The table lists the band gap and ionisation energy of 8 films with (110) faces, calculated with rev-vdW-DF2 in CP2K. Atomic positions and cell parameters were taken from earlier relaxations with PBE.

| crystal | crystal structure | film | band gap (eV) | ionisation energy (eV) |
|---|---|---|---|---|
| TiPtSi(110) | half-Heusler | 10.4 Å | 0.15 | 4.364 |
| Si2Sn(110) | Imma | 3.9 Å, H-capped | 3.06 | 5.724 |
| ReMoTe2S2(110) | Imm2 | 10.2 Å | 0.20 | 4.729 |
| GaCuSe2(110) | I-42d | 6.0 Å | 0.82 | 5.377 |
| GaSb(110) | zinc blende | 17.6 Å | 0.31 | 4.560 |
| SiSnC2(110) | I-42d | 10.1 Å | 0.49 | 5.392 |
| AgGaS2(110) | I-42d | 6.1 Å | 1.82 | 6.194 |
| TaAgS3(110) | Cmcm | 9.9 Å | 0.24 | 5.693 |

For most pairs of crystals in the table, the one with the higher ionisation energy also has the larger band gap. TaAgS3(110) and GaCuSe2(110) do not follow this trend. TaAgS3(110) has the higher ionisation energy (5.693 eV against 5.377 eV), but its band gap is smaller (0.24 eV against 0.82 eV).